### Crystals that contain oxygen: density, band gap and mean nearest-neighbour distance

Calculated density, band gap and mean nearest-neighbour distance are tabulated for 18 crystals that contain oxygen. Calculations were done with rev-vdW-DF2 in CP2K. The mean atomic mass is not a calculated result. It follows from the formula.

| crystal | density (g/cm³) | band gap (eV) | mean nearest-neighbour distance (Å) | mean atomic mass (u) |
|---|---|---|---|---|
| NbO2 (R-3m) | 5.82 | 0.000 | 2.0820 | 42 |
| LiO8 (C2/m) | 2.41 | 0.000 | 1.3533 | 15 |
| CuO (P4/nmm) | 5.53 | 0.000 | 1.9595 | 40 |
| Hg2O (Pn-3m) | 9.56 | 0.000 | 2.2742 | 139 |
| TiClO (Pmmn) | 3.41 | 0.000 | 2.1362 | 33 |
| SnO2 (rutile) | 6.55 | 0.380 | 2.0961 | 50 |
| Cd4SiGeO8 (P2/m) | 6.94 | 0.625 | 2.0029 | 48 |
| In2O3 (R-3c) | 6.96 | 0.819 | 2.1567 | 56 |
| ZnSnO3 (R3c) | 6.54 | 0.947 | 2.0164 | 46 |
| WO2 (R3m) | 10.53 | 1.001 | 2.0394 | 72 |
| NaNbO3 (P4/mbm) | 4.48 | 1.615 | 2.0988 | 33 |
| Na2O (antifluorite) | 2.42 | 1.930 | 2.3991 | 21 |
| HfSnPb2O6 (I4mm) | 9.41 | 2.376 | 2.1627 | 81 |
| SrZrO3 (cubic perovskite) | 5.20 | 3.264 | 2.2572 | 45 |
| LiGaO2 (R-3m) | 4.94 | 3.650 | 2.0597 | 27 |
| CaO (rock salt) | 3.33 | 3.669 | 2.4102 | 28 |
| SrWO4 (I4_1/a) | 6.24 | 4.466 | 1.9259 | 56 |
| HfO2 (CdI2 type) | 8.62 | 4.486 | 2.0906 | 70 |

Knowing the band gap of a crystal here says little about its mean nearest-neighbour distance. At 2.4102 Å, the mean nearest-neighbour distance of CaO is the largest in the table. The smallest is that of LiO8, at 1.3533 Å.